## A comparison of band gaps among crystals of three elements

The table below lists the band gaps of 11 crystals of three elements, calculated with PBE+D3 in CP2K. The crystal structures used here had been relaxed beforehand with PBE. The mean atomic mass column needs no calculation, since it is fixed by the formula of each crystal.

| crystal | structure | band gap (eV) | mean atomic mass (u) |
|---|---|---|---|
| B2PN | P-4m2 | 0.520 | 17 |
| K2NaCl3 | I4/mmm | 4.802 | 35 |
| MgZn3O4 | Amm2 | 1.219 | 36 |
| AlInO3 | Cc | 2.180 | 38 |
| MgSnO3 | R32 | 2.126 | 38 |
| SrSnO3 | Pnma | 1.643 | 51 |
| SrSnO3 | cubic perovskite | 0.824 | 51 |
| Zn2CuAg | P4/mmm | 0.000 | 76 |
| Al2GaSb3 | P3m1 | 0.387 | 81 |
| CuAg5Sn2 | Pmm2 | 0.000 | 105 |
| KNa3Au8 | P3m1 | 0.000 | 140 |

On the whole, the larger the band gap, the lower the mean atomic mass. The trend has exceptions. AlInO3 has a larger band gap than B2PN (2.180 eV against 0.520 eV), yet its mean atomic mass, 38 u, is higher than that of B2PN, 17 u.